Minimum direct gap and effective hole mass across crystals that contain scandium

Computed with r2SCAN (VASP 6.6.1): minimum direct gap and effective hole mass for 12 crystals that contain scandium. The crystal structures used here were relaxed with PBEsol first. Only the mean atomic mass is not a calculated value. It follows from the formula. These results say nothing about whether each crystal can be synthesised, and a few of them exist only on paper.

```
crystal,structure,mean atomic mass (u),minimum direct gap (eV),hole mass (mₑ)
Sc5InN6,P2/m,35,0.9,0.5
ScAlGa2Se6,R3,69,1.3,1.1
ScInN2,Pmma,47,1.5,0.7
Sc3Al2N5,Immm,26,1.5,0.4
Sc3GaInN5,Cm,39,1.8,0.5
Sc5GaN6,P-6m2,32,1.9,0.3
ScAlN2,C2/m,25,2.2,0.4
Sc2GaBN4,Pm,28,2.2,1.1
YSc2Al3N6,C2/m,29,2.3,0.5
KScSn2O6,P4/mmm,42,2.8,1.4
ScTaO4,P-4m2,48,3.4,1.2
Ba2ScTaO6,Fm-3m,60,3.6,1.3
```

The effective hole mass and the mean atomic mass tend to move together: larger effective hole mass, higher mean atomic mass. Sc2GaBN4 and Sc3GaInN5 go against this: Sc2GaBN4 has the larger effective hole mass (1.1 mₑ vs 0.5 mₑ), yet its mean atomic mass is lower (28 u vs 39 u).